## Minimum direct gaps in crystals of three elements

This entry lists 10 crystals of three elements together with their minimum direct gaps, which I obtained from HSE06@PBE calculations in GPAW 26.7.0. The geometries come from an earlier relaxation with PBE+D3(BJ). The mean atomic mass is determined by the formula and is not a computed result.

| crystal | structure | mean atomic mass (u) | minimum direct gap (eV) |
|---|---|---|---|
| Mo2TeS3 | P-3m1 | 69.3 | 1.8 |
| B4AsN3 | P-6m2 | 20.0 | 0.4 |
| Mo4SeS7 | P3m1 | 57.3 | 1.9 |
| Si3Bi2O9 | P6_3/m | 46.2 | 4.8 |
| ZnSnO2 | P2_1/m | 54.0 | 2.2 |
| ZnHgCl4 | P-4m2 | 68.0 | 3.6 |
| ZnGa2S4 | I-4 | 47.6 | 3.5 |
| ZnSnO2 | Cm | 54.0 | 2.2 |
| Mo4SeS7 | Pm | 57.3 | 1.8 |
| AlBiO3 | R3m | 56.8 | 4.0 |

In this set the minimum direct gap is smallest for B4AsN3 (0.4 eV) and largest for Si3Bi2O9 (4.8 eV). Knowing the mean atomic mass of a crystal in this table tells me little about its minimum direct gap.